Computed work function, density of states near the Fermi level and mean nearest-neighbour distance for a set of films with (11-20) faces that contain nitrogen

For each of the 8 films with (11-20) faces that contain nitrogen below, the work function, density of states near the Fermi level and mean nearest-neighbour distance were calculated with PBE, using Quantum ESPRESSO.

```json
[
  {"crystal": "Ba4Ca6N5(11-20)", "crystal structure": "–", "film": "9 Å, Ba at the surface", "work function (eV)": 2.04, "DOS within 0.2 eV of the Fermi level (states/eV per atom)": 0.4, "mean nearest-neighbour distance (Å)": 2.3686},
  {"crystal": "Ca2N(11-20)", "crystal structure": "–", "film": "9 Å, Ca at the surface", "work function (eV)": 2.35, "DOS within 0.2 eV of the Fermi level (states/eV per atom)": 0.3, "mean nearest-neighbour distance (Å)": 2.2838},
  {"crystal": "Zr4CN3(11-20)", "crystal structure": "R-3m", "film": "6.5 Å", "work function (eV)": 3.09, "DOS within 0.2 eV of the Fermi level (states/eV per atom)": 0.5, "mean nearest-neighbour distance (Å)": 2.1694},
  {"crystal": "Hf2Ti2CN3(11-20)", "crystal structure": "R-3m", "film": "7.8 Å", "work function (eV)": 3.35, "DOS within 0.2 eV of the Fermi level (states/eV per atom)": 0.5, "mean nearest-neighbour distance (Å)": 2.1038},
  {"crystal": "ZrTaCN(11-20)", "crystal structure": "R3m", "film": "8.0 Å", "work function (eV)": 3.35, "DOS within 0.2 eV of the Fermi level (states/eV per atom)": 0.4, "mean nearest-neighbour distance (Å)": 2.1356},
  {"crystal": "Zr2Hf2N3(11-20)", "crystal structure": "R3m", "film": "6.4 Å", "work function (eV)": 3.42, "DOS within 0.2 eV of the Fermi level (states/eV per atom)": 0.6, "mean nearest-neighbour distance (Å)": 2.1228},
  {"crystal": "HfNbN2(11-20)", "crystal structure": "P-6m2", "film": "7.6 Å", "work function (eV)": 4.00, "DOS within 0.2 eV of the Fermi level (states/eV per atom)": 0.6, "mean nearest-neighbour distance (Å)": 2.1284},
  {"crystal": "Ni3N(11-20)", "crystal structure": "P6_322", "film": "11.5 Å", "work function (eV)": 4.54, "DOS within 0.2 eV of the Fermi level (states/eV per atom)": 0.7, "mean nearest-neighbour distance (Å)": 1.8586}
]
```

Ni3N(11-20) has the highest density of states near the Fermi level in the table, at 0.7 states/eV per atom, while Ca2N(11-20) has the lowest, at 0.3 states/eV per atom. The density of states near the Fermi level and the work function tend to go up and down together across the table. ZrTaCN(11-20) does not follow this pattern: its work function is larger than that of Zr4CN3(11-20) (3.35 eV against 3.09 eV), yet its density of states near the Fermi level is lower (0.4 states/eV per atom against 0.5 states/eV per atom).